Maximum zone-centre phonon frequency without LO shift, bulk modulus and Debye temperature of crystals that contain yttrium

The table lists the maximum zone-centre phonon frequency without LO shift, bulk modulus and Debye temperature of 7 crystals that contain yttrium, calculated with LDA in SIESTA 5.4.2.

```
crystal	structure	max. phonon at Γ, no LO shift (cm⁻¹)	bulk modulus (GPa)	elastic Debye temperature (K)
YSc2InN4	I-4m2	522	197.8	674.55
YScN2	P4/mmm	535	196.1	743.71
Y2GaInN4	P2/m	612	183.6	461.59
YRh	CsCl type	151	133.0	273.66
LiYCu4	F-43m	357	117.9	337.65
YPtBi	half-Heusler	169	106.7	237.15
LiYTe2	R-3m	238	39.9	235.14
```

Y2GaInN4 shows the highest maximum zone-centre phonon frequency without LO shift, 612 cm⁻¹. At the other end, YRh has the lowest maximum zone-centre phonon frequency without LO shift, 151 cm⁻¹. Crystals with a higher maximum zone-centre phonon frequency without LO shift tend to have a higher Debye temperature as well.

A departure from this pattern appears for LiYTe2 and YRh. The maximum zone-centre phonon frequency without LO shift is higher for LiYTe2 (238 cm⁻¹) than for YRh (151 cm⁻¹), yet the Debye temperature is lower for LiYTe2 (235.14 K) than for YRh (273.66 K). For the 3 crystals that contain nitrogen, the mean maximum zone-centre phonon frequency without LO shift is 556 cm⁻¹. The remaining crystals average 229 cm⁻¹.